The density of states near the Fermi level and volume per atom given here for 10 crystals with the cubic perovskite structure are calculated values, obtained with r2SCAN in VASP 6.6.1. No calculation is involved in the mean atomic mass, which is given by the formula of each crystal.

| crystal | DOS within 0.2 eV of the Fermi level (states/eV per atom) | mean atomic mass (u) | volume per atom (Å³) |
|---|---|---|---|
| LiWO3 | 0.2 | 47.8 | 11.55 |
| BaInH3 | 0.4 | 51.0 | 15.98 |
| LaAlSe3 | 0.2 | 80.6 | 23.78 |
| KNbS3 | 0.4 | 45.6 | 22.88 |
| KNbSe3 | 0.5 | 73.8 | 26.48 |
| MgNbO3 | 0.3 | 33.0 | 12.85 |
| CsCdH3 | 0.1 | 49.7 | 15.92 |
| SrGeSe3 | 0.5 | 79.4 | 25.94 |
| CsTlCl3 | 0.2 | 88.7 | 33.46 |
| RbHgBr3 | 0.1 | 105.2 | 34.69 |

Crystals with a higher mean atomic mass tend to have a larger volume per atom as well. The tendency is not followed by LaAlSe3 and KNbSe3. Although the mean atomic mass of LaAlSe3 is higher (80.6 u against 73.8 u), its volume per atom is smaller than that of KNbSe3 (23.78 Å³ against 26.48 Å³).